### A comparison of lattice parameter c and mean nearest-neighbour distance in crystals of space group P2/c that contain oxygen

The table below lists the lattice parameter c and mean nearest-neighbour distance of 9 crystals of space group P2/c that contain oxygen, calculated with PET-MAD-S 1.6 in UPET.

<table>
<tr><th>crystal</th><th>c (Å)</th><th>mean nearest-neighbour distance (Å)</th></tr>
<tr><td>AlAgTe2O8</td><td>5.0104</td><td>1.9106</td></tr>
<tr><td>ScTaO4</td><td>5.1053</td><td>1.9521</td></tr>
<tr><td>VGaO4</td><td>4.7582</td><td>1.8046</td></tr>
<tr><td>LuTaO4</td><td>5.2268</td><td>1.9637</td></tr>
<tr><td>AlAgW2O8</td><td>4.8767</td><td>1.8627</td></tr>
<tr><td>YTaO4</td><td>5.3036</td><td>1.9726</td></tr>
<tr><td>TaAlO4</td><td>4.8831</td><td>1.8994</td></tr>
<tr><td>YNbO4</td><td>5.3209</td><td>1.9666</td></tr>
<tr><td>AlAgMo2O8</td><td>4.8398</td><td>1.8474</td></tr>
</table>

For most pairs of crystals in the table, the one with the larger mean nearest-neighbour distance also has the larger lattice parameter c. YTaO4 and YNbO4 go against this tendency. YTaO4 has the larger mean nearest-neighbour distance of the two (1.9726 Å against 1.9666 Å). Yet its lattice parameter c is smaller: 5.3036 Å against 5.3209 Å. The 4 crystals that contain aluminium have a mean lattice parameter c of 4.9025 Å, compared with 5.1430 Å for the remaining ones. Of all entries, YNbO4 has the largest lattice parameter c and VGaO4 the smallest lattice parameter c, at 5.3209 Å and 4.7582 Å respectively.